We used SIESTA with PBEsol to calculate the electron affinity, surface energy, minimum direct gap and mean nearest-neighbour distance of 12 films with (11-20) faces, and the table summarizes what came out.

```json
[
  {"crystal": "RbBa2PCl2(11-20)", "crystal structure": "P-6m2", "film": "8.9 Å", "electron affinity (eV)": 0.950, "surface energy (J/m²)": 0.51, "minimum direct gap (eV)": 1.21, "mean nearest-neighbour distance (Å)": 3.05},
  {"crystal": "MgCdTe2(11-20)", "crystal structure": "R3m", "film": "4.6 Å", "electron affinity (eV)": 3.116, "surface energy (J/m²)": 0.31, "minimum direct gap (eV)": 2.58, "mean nearest-neighbour distance (Å)": 2.76},
  {"crystal": "GaInBiSb(11-20)", "crystal structure": "R3m", "film": "4.5 Å", "electron affinity (eV)": 3.566, "surface energy (J/m²)": 0.35, "minimum direct gap (eV)": 1.27, "mean nearest-neighbour distance (Å)": 2.72},
  {"crystal": "InAlSb2(11-20)", "crystal structure": "P3m1", "film": "8.9 Å", "electron affinity (eV)": 3.761, "surface energy (J/m²)": 0.47, "minimum direct gap (eV)": 1.38, "mean nearest-neighbour distance (Å)": 2.71},
  {"crystal": "GaInSb2(11-20)", "crystal structure": "P3m1", "film": "4.5 Å", "electron affinity (eV)": 3.654, "surface energy (J/m²)": 0.40, "minimum direct gap (eV)": 1.33, "mean nearest-neighbour distance (Å)": 2.67},
  {"crystal": "HgZnTe2(11-20)", "crystal structure": "P3m1", "film": "4.5 Å", "electron affinity (eV)": 2.970, "surface energy (J/m²)": 0.27, "minimum direct gap (eV)": 2.53, "mean nearest-neighbour distance (Å)": 2.64},
  {"crystal": "Mg2GeSe3(11-20)", "crystal structure": "P-3m1", "film": "3.9 Å", "electron affinity (eV)": 3.348, "surface energy (J/m²)": 0.42, "minimum direct gap (eV)": 2.23, "mean nearest-neighbour distance (Å)": 2.55},
  {"crystal": "Zn2SeS(11-20)", "crystal structure": "R3m", "film": "7.8 Å", "electron affinity (eV)": 3.449, "surface energy (J/m²)": 0.52, "minimum direct gap (eV)": 2.45, "mean nearest-neighbour distance (Å)": 2.33},
  {"crystal": "LiInO2(11-20)", "crystal structure": "R-3m", "film": "6.4 Å", "electron affinity (eV)": 4.011, "surface energy (J/m²)": 1.55, "minimum direct gap (eV)": 1.42, "mean nearest-neighbour distance (Å)": 2.02},
  {"crystal": "ZnCdO2(11-20)", "crystal structure": "R3m", "film": "5.0 Å", "electron affinity (eV)": 4.351, "surface energy (J/m²)": 1.03, "minimum direct gap (eV)": 1.20, "mean nearest-neighbour distance (Å)": 1.96},
  {"crystal": "RbBrO3(11-20)", "crystal structure": "R3m", "film": "9.2 Å", "electron affinity (eV)": 3.011, "surface energy (J/m²)": 0.23, "minimum direct gap (eV)": 3.64, "mean nearest-neighbour distance (Å)": 1.95},
  {"crystal": "BN(11-20)", "crystal structure": "wurtzite", "film": "3.8 Å", "electron affinity (eV)": 4.175, "surface energy (J/m²)": 3.16, "minimum direct gap (eV)": 2.64, "mean nearest-neighbour distance (Å)": 1.47}
]
```

Across the table, the surface energy ranges from 0.23 J/m² for RbBrO3(11-20) to 3.16 J/m² for BN(11-20). The electron affinity and the surface energy broadly rise together: a larger electron affinity usually comes with a higher surface energy.

A counterexample is GaInBiSb(11-20), whose electron affinity (3.566 eV) is larger than that of RbBa2PCl2(11-20) (0.950 eV) but whose surface energy (0.35 J/m²) is lower than the value for RbBa2PCl2(11-20) (0.51 J/m²). The comparison of InAlSb2(11-20) and Zn2SeS(11-20) does not fit the tendency either, since InAlSb2(11-20) has the larger electron affinity, 3.761 eV against 3.449 eV, while its surface energy is lower, 0.47 J/m² against 0.52 J/m² for Zn2SeS(11-20).